Point defects in crystals that contain phosphorus: maximum shift of a host atom and outward shift of the neighbours

For 6 point defects in crystals that contain phosphorus, the maximum shift of a host atom and outward shift of the neighbours were calculated with PBE using SIESTA, and the results are given below.

| crystal | crystal structure | defect | max. shift of a host atom (Å) | mean outward shift of neighbours (Å) |
|---|---|---|---|---|
| AlGaSbP | R3m | Sb-on-Al antisite, cell of 28 atoms | 0.82 | 0.30 |
| K2Be2AsP | P-6m2 | Be vacancy (next to 3 P), cell of 23 atoms | 0.17 | 0.17 |
| Al2Ga3P3N2 | R3m | Ga-on-Al antisite (next to 1 N), cell of 30 atoms | 0.03 | 0.03 |
| AlIn3P4 | P-4m2 | P-on-In antisite (site 1 of 2), cell of 32 atoms | 0.11 | -0.11 |
| P2O5 | Fdd2 | O vacancy (site 2 of 3), cell of 41 atoms | 0.28 | -0.22 |
| AlIn2SbP2 | P3m1 | In vacancy (site 1 of 4), cell of 35 atoms | 0.57 | -0.45 |

No clear relation between outward shift of the neighbours and maximum shift of a host atom was seen in this table. Of all entries, the maximum shift of a host atom of the Sb-on-Al antisite in AlGaSbP was largest (0.82 Å), and that of the Ga-on-Al antisite in Al2Ga3P3N2 was smallest (0.03 Å).